### Calculated band gaps of crystals of space group R3

I've put the band gaps of 8 crystals of space group R3 into the table below. The figures come from PBEsol calculations run in GPAW. I should mention that the crystal structures were relaxed beforehand with PBE, not with the method used here. Unlike the other values, the mean atomic mass does not depend on the calculations, only on the formula.

| crystal | mean atomic mass (u) | band gap (eV) |
|---|---|---|
| AlGa2InSe6 | 75.51 | 0.00 |
| Fe4Co3 | 57.17 | 0.00 |
| Pd4SiSn3 | 101.24 | 0.00 |
| Sc2GaInSe6 | 74.83 | 0.26 |
| GaInSn2O6 | 51.80 | 0.79 |
| CrAl3O6 | 22.89 | 2.22 |
| RbLiNb2O6 | 37.42 | 3.95 |
| Lu2ScAlO6 | 51.79 | 4.51 |

The mean atomic mass hardly differs between GaInSn2O6 (51.80 u) and Lu2ScAlO6 (51.79 u), whereas the band gap does: 0.79 eV for GaInSn2O6, 4.51 eV for Lu2ScAlO6. If you compare two crystals, the one with the higher mean atomic mass usually has the smaller band gap.

There are exceptions, such as Lu2ScAlO6 compared with CrAl3O6. The mean atomic mass is higher for Lu2ScAlO6, at 51.79 u rather than 22.89 u, and yet the band gap is larger, at 4.51 eV rather than 2.22 eV. If you take the 4 crystals that contain oxygen, their mean band gap comes to 2.87 eV, against 0.07 eV for the remainder.

As is usual with PBEsol, the calculated band gaps tend to come out smaller than the measured values.